Crystals that contain lead compared by formation energy and volume per atom

The table lists formation energy and volume per atom for 16 crystals that contain lead. All values were calculated with MACE-MPA-0 in MACE 0.3.16.

| crystal | structure | formation energy (eV/atom) | volume per atom (Å³) |
|---|---|---|---|
| SrHf2PbO6 | P4_2/mcm | -3.137 | 14.073 |
| K2SnPbCl6 | P4/mmm | -1.503 | 35.834 |
| BaZr2PbO6 | P4mm | -2.963 | 15.285 |
| Au2SnPbO4 | P-3m1 | -0.840 | 17.147 |
| SiPb2N4 | Imma | 0.309 | 12.893 |
| PbSbBrO2 | I4mm | -1.337 | 20.673 |
| Hg2Pb3Te5 | C2/m | -0.245 | 33.214 |
| Ba4Ti5PbO15 | P4/mmm | -3.063 | 13.001 |
| SnPb4TeSe4 | R3m | -0.518 | 30.705 |
| ZrTiPb2O6 | R3m | -2.516 | 14.055 |
| NbRuPb2O6 | P4/mcc | -1.651 | 13.278 |
| LaAlSnPbO6 | F-43m | -2.424 | 12.469 |
| SrLa4PbO8 | Amm2 | -3.060 | 17.898 |
| HfSi2GePb2N8 | Cm | -0.079 | 11.820 |
| CsPbBr2Cl | P4/mmm | -1.520 | 41.638 |
| Cu6PbO5 | I4mm | -0.432 | 12.722 |

No crystal here exceeds SiPb2N4 in formation energy, at 0.309 eV/atom. None falls below SrHf2PbO6, at -3.137 eV/atom. In this set, the volume per atom does not follow the formation energy in any clear way.